# Computed change in volume per atom and distance to the site's neighbours across point defects in crystals that contain germanium

Calculations with PBE in CP2K give the change in volume per atom and distance to the site's neighbours of 13 point defects in crystals that contain germanium, collected in the table below.

| crystal | crystal structure | defect | change in volume (%) | mean distance to neighbours (Å) |
|---|---|---|---|---|
| SiGe3 | P-4m2 | Ga-doped, cell of 32 atoms | 0.6 | 2.4705 |
| Si3Ge5 | P3m1 | 5% Ga | 0.0 | 2.4352 |
| Si5Ge | P3m1 | C-doped, cell of 36 atoms | -3.8 | 2.0062 |
| SiGeSn2 | P3m1 | 6.25% In | -0.4 | 2.7555 |
| Ge | P6_3/mmc | 12.5% P | -1.3 | 2.4330 |
| Si4GeSn3 | P2 | 6.25% Bi | 3.0 | 2.8317 |
| Si3Ge5Sn2 | R3m | 5% C | -3.1 | 2.1558 |
| Si8Ge3C5 | P-4 | As-doped, cell of 32 atoms | 4.1 | 2.4052 |
| V3Ge | Pm-3n | 25% As | -0.4 | 2.6514 |
| SiGeO4 | C2 | F-doped, cell of 36 atoms | 3.2 | 1.8063 |
| Si3GeSnC3 | P3m1 | 16.7% N | 0.8 | 1.9735 |
| Si5Ge4Sn | Imm2 | 10% Ga | 1.1 | 2.4445 |
| Si2GeC | Pmn2_1 | 12.5% P | 4.2 | 2.3042 |

As for distance to the site's neighbours and change in volume per atom, the table gives no sign that one tracks the other.